Table of density of states near the Fermi level, change in volume per atom and distance to the site's neighbours for point defects in crystals that contain titanium

The table lists the density of states near the Fermi level, change in volume per atom and distance to the site's neighbours of 12 point defects in crystals that contain titanium. All values were calculated with PBEsol in VASP 6.6.1.

| crystal | crystal structure | defect | DOS within 0.4 eV of the Fermi level (states/eV per atom) | change in volume (%) | mean distance to neighbours (Å) |
|---|---|---|---|---|---|
| TiCo2 | cubic Laves | 12.5% Sc | 1.36 | 1.146 | 2.79 |
| TiCd | P4/nmm | 5.56% Pb | 0.68 | 1.145 | 3.06 |
| Ti2CuAu | P4mm | 6.25% Zr | 0.59 | 1.316 | 2.93 |
| Ti3TaSi4 | Pmmm | 8.33% Hf | 0.58 | 1.176 | 2.81 |
| Ti3Al11W2 | P4mm | 9.09% Sn | 0.47 | 2.806 | 2.87 |
| HfTiSi3Ge | Cm | Mo-doped, cell of 24 atoms | 0.38 | -0.229 | 2.68 |
| Hf2Ti3CN4 | I4mm | 25% Zr | 0.35 | 0.486 | 2.22 |
| Hf5TiN6 | P4/mmm | 10% Zr | 0.33 | 0.360 | 2.25 |
| TiSi2 | Fddd | Mo-doped, cell of 36 atoms | 0.32 | -0.466 | 2.66 |
| TiTa3C4 | C2/m | 6.25% S | 0.31 | 2.806 | 2.42 |
| Hf2Ti2WC5 | R3m | 20% B | 0.30 | 2.077 | 2.30 |
| Zr2Ti2C3N | R3m | 12.5% Nb | 0.24 | 0.561 | 2.22 |

As a rule, the density of states near the Fermi level is higher in the crystals whose distance to the site's neighbours is larger. The rule is not strict. The trend has exceptions. One is TiTa3C4 with 6.25% S. Its distance to the site's neighbours is 2.42 Å, above the 2.22 Å of Hf2Ti3CN4 with 25% Zr. But its density of states near the Fermi level, 0.31 states/eV per atom, is lower than the 0.35 states/eV per atom of Hf2Ti3CN4 with 25% Zr. Take the 4 crystals that contain carbon. Their density of states near the Fermi level is 0.30 states/eV per atom on average. The remaining crystals average 0.59 states/eV per atom.